Each of the 14 crystals of two elements in the table was calculated with r2SCAN+rVV10 in VASP 6.6.1, and the rows give the resulting elastic constant C13 and density.

```
crystal	structure	C13 (GPa)	density (g/cm³)
BP	R3m	-1.0	2.12
WO2	P6_3/mmc	14.9	10.56
ZrS2	P6_3mc	9.8	3.72
PbS2	P6_3mc	18.4	6.19
Au3Pd	P-6m2	127.2	17.28
HgO	P3_221	38.2	11.18
TaB2	P6/mmm	210.2	12.30
Zr2Pd	I4/mmm	109.3	8.06
TiS2	P6_3mc	10.3	3.16
Tl2Te5	I4/m	10.5	7.07
BP	P-6m2	-1.1	2.13
HgS	P3_221	17.5	8.03
Si7Sn	I-42m	59.2	3.04
InAu	P4/mmm	79.5	12.80
```

In most pairs of crystals, the one with the higher elastic constant C13 also has the higher density. The elastic constant C13 of Si7Sn is higher than that of WO2, 59.2 GPa compared with 14.9 GPa, and still its density is lower: 3.04 g/cm³ for Si7Sn, 10.56 g/cm³ for WO2.